Calculated mean nearest-neighbour distance, effective electron mass and effective hole mass of sheets that contain germanium

Here are 6 sheets that contain germanium, each with its mean nearest-neighbour distance, effective electron mass and effective hole mass as calculated with PBEsol in GPAW.

| crystal | mean nearest-neighbour distance (Å) | electron mass (mₑ) | hole mass (mₑ) |
|---|---|---|---|
| Ge5SnSe3O3 | 2.094 | 1.52 | 0.734 |
| GeBiSbS4 | 2.682 | 0.15 | 0.675 |
| Ge3Sn3Se8S4 | 2.512 | 0.37 | 0.353 |
| ScGe2SbSe5 | 2.726 | 0.30 | 0.247 |
| GeSb2Te3Se | 2.893 | 0.10 | 0.240 |
| GeS | 2.379 | 0.16 | 0.175 |

- As a rule, a larger mean nearest-neighbour distance comes with a smaller effective electron mass here, with some exceptions.
- The tendency does not hold for Ge3Sn3Se8S4 and GeS. With 2.512 Å, Ge3Sn3Se8S4 has a larger mean nearest-neighbour distance than GeS (2.379 Å), while its effective electron mass, 0.37 mₑ, is larger than that of GeS (0.16 mₑ).
- GeSb2Te3Se has the largest mean nearest-neighbour distance in the table, at 2.893 Å. Ge5SnSe3O3 has the smallest mean nearest-neighbour distance, at 2.094 Å.